The table below lists the Young's modulus and linear thermal expansion coefficient at 300 K of 9 crystals of space group Pm-3m, calculated with PET-OMAD-S in UPET.

```
crystal   Young's modulus (GPa)  linear thermal expansion at 300 K (×10⁻⁶/K)
TiTa3C4                  416.93                                          6.2
Ca3TlN                    75.49                                         11.7
Cs3RbBr4                  15.21                                         39.3
CsK3F4                    36.52                                         34.2
Sc4As3P                  132.21                                          9.6
Y4Sb3P                    97.06                                         15.1
Rb3KBr4                   18.43                                         43.3
Hf4C3N                   416.78                                          6.3
La4PS3                    82.86                                         12.8
```

The Young's modulus ranges from 15.21 GPa for Cs3RbBr4 to 416.93 GPa for TiTa3C4. In most cases, the crystal with the higher Young's modulus has the smaller linear thermal expansion coefficient at 300 K. An example that does not fit is Y4Sb3P, whose Young's modulus (97.06 GPa) is higher than that of Ca3TlN (75.49 GPa), although its linear thermal expansion coefficient at 300 K (15.1 ×10⁻⁶/K) is larger than that of Ca3TlN (11.7 ×10⁻⁶/K).